Table of density of states near the Fermi level, density and volume per atom for crystals of space group P3m1 that contain lead

I calculated the density of states near the Fermi level, density and volume per atom of 19 crystals of space group P3m1 that contain lead with PBEsol, using VASP 6.6.1, and collected the results in the following table. Unlike the other columns, the mean atomic mass did not come from the calculations, since it follows from the formula alone.

```
crystal    mean atomic mass (u)  DOS within 0.2 eV of the Fermi level (states/eV per atom)  density (g/cm³)  volume per atom (Å³)
Si3Ge4Pb                  72.75                                                        0.1            5.163                  23.4
Ge3Pb2C3                  83.54                                                        0.3            8.198                  16.9
GaGePbH                   87.64                                                        0.1            7.945                  18.3
Ge7Pb                     89.45                                                        0.1            5.986                  24.8
VSnPbC                    97.22                                                        0.8            7.990                  20.2
GePbC                     97.28                                                        0.3            8.323                  19.4
Ge5Sn2Pb                 100.97                                                        0.3            6.074                  27.6
Ge4SnPb                  102.74                                                        0.1            6.174                  27.6
SiGe4Pb3                 117.53                                                        0.2            6.799                  28.7
SiPb                     117.64                                                        0.4            7.835                  24.9
Si3Sn2Pb3                117.91                                                        0.2            6.374                  30.7
SiSn2Pb                  118.18                                                        0.2            6.119                  32.1
HfSnPbC                  129.10                                                        0.6           10.159                  21.1
TaSnPbC                  129.72                                                        0.6           10.187                  21.1
Ge3SnPb4                 145.67                                                        0.3            7.343                  32.9
SnPb                     162.95                                                        0.5            8.750                  30.9
SiPbBi2                  163.31                                                        0.3            8.203                  33.1
CdAu3Pb                  182.10                                                        0.3           14.063                  21.5
SiPb7                    184.81                                                        0.4            8.068                  38.0
```

Of all the crystals in the table, CdAu3Pb had the highest density (14.063 g/cm³), and Si3Ge4Pb had the lowest density (5.163 g/cm³). When the crystals were compared, those with a higher density mostly also had a higher density of states near the Fermi level. CdAu3Pb and VSnPbC went against this. With 14.063 g/cm³, CdAu3Pb had a higher density than VSnPbC, which had 7.990 g/cm³. Even so, the density of states near the Fermi level of CdAu3Pb, 0.3 states/eV per atom, was lower than that of VSnPbC, 0.8 states/eV per atom. Another exception was GaGePbH compared with Ge5Sn2Pb. With 7.945 g/cm³, GaGePbH had the higher density (against 6.074 g/cm³ for Ge5Sn2Pb), yet we obtained a lower density of states near the Fermi level for GaGePbH, 0.1 states/eV per atom against 0.3 states/eV per atom. Averaged over the 9 crystals that contain germanium, the density was 6.889 g/cm³. For the other crystals it was 8.775 g/cm³. With a density of 7.990 g/cm³, VSnPbC was almost level with SiPb, which had 7.835 g/cm³. The density of states near the Fermi level of the two, however, was 0.8 states/eV per atom and 0.4 states/eV per atom, a clear difference.